Consider 8 crystals with the cubic Laves structure. For each of them, heat capacity at 300 K, maximum zone-centre phonon frequency without LO shift and lattice parameter a were calculated with PET-OMAD-S, using UPET 0.3.1, and the results are collected in the table.

| crystal | isobaric heat capacity at 300 K (J/(K·mol of atoms)) | max. phonon at Γ, no LO shift (cm⁻¹) | a (Å) |
|---|---|---|---|
| NaPt2 | 24 | 251 | 7.4780 |
| HfMo2 | 24 | 330 | 7.4956 |
| HfW2 | 24 | 272 | 7.5470 |
| ZrW2 | 24 | 261 | 7.5819 |
| CaPd2 | 24 | 258 | 7.6061 |
| SrRh2 | 25 | 234 | 7.6134 |
| NaAg2 | 25 | 218 | 7.8502 |
| BaPt2 | 25 | 169 | 7.9092 |

If the rows are compared pairwise, the one with the higher maximum zone-centre phonon frequency without LO shift usually has the lower heat capacity at 300 K. Of all entries, HfMo2 shows the highest maximum zone-centre phonon frequency without LO shift (330 cm⁻¹), while BaPt2 shows the lowest (169 cm⁻¹).